**Computed values of volume per atom, lattice parameter b, density and lattice parameter c for crystals of space group P2/c that contain oxygen**

The following table gives 10 crystals of space group P2/c that contain oxygen together with their volume per atom, lattice parameter b, density and lattice parameter c, as obtained from PBE calculations run in GPAW.

| crystal | volume per atom (Å³) | b (Å) | density (g/cm³) | c (Å) |
|---|---|---|---|---|
| Na3SbO4 | 12.706 | 6.67 | 4.2 | 5.51 |
| ZrTiO4 | 13.076 | 5.53 | 4.3 | 5.82 |
| Na3BiO4 | 13.613 | 6.78 | 5.2 | 5.74 |
| SiGeO4 | 8.742 | 5.26 | 5.2 | 4.69 |
| YSbO4 | 12.974 | 5.67 | 5.9 | 5.37 |
| HfTiO4 | 13.043 | 5.53 | 6.2 | 5.81 |
| GeSnO4 | 10.848 | 5.59 | 6.5 | 5.06 |
| ZrWO4 | 13.553 | 5.72 | 6.9 | 5.76 |
| YTaO4 | 12.557 | 5.54 | 7.4 | 5.33 |
| NiWO4 | 10.859 | 5.71 | 7.8 | 4.95 |

If you sort the table by lattice parameter c, you will find that a larger lattice parameter c generally means a larger volume per atom. Not every pair follows this pattern. Compare ZrTiO4 and Na3BiO4: ZrTiO4 has the larger lattice parameter c, 5.82 Å to 5.74 Å, and still its volume per atom, 13.076 Å³, is smaller than the 13.613 Å³ of Na3BiO4. The lattice parameter c ranges from 4.69 Å for SiGeO4 up to 5.82 Å for ZrTiO4.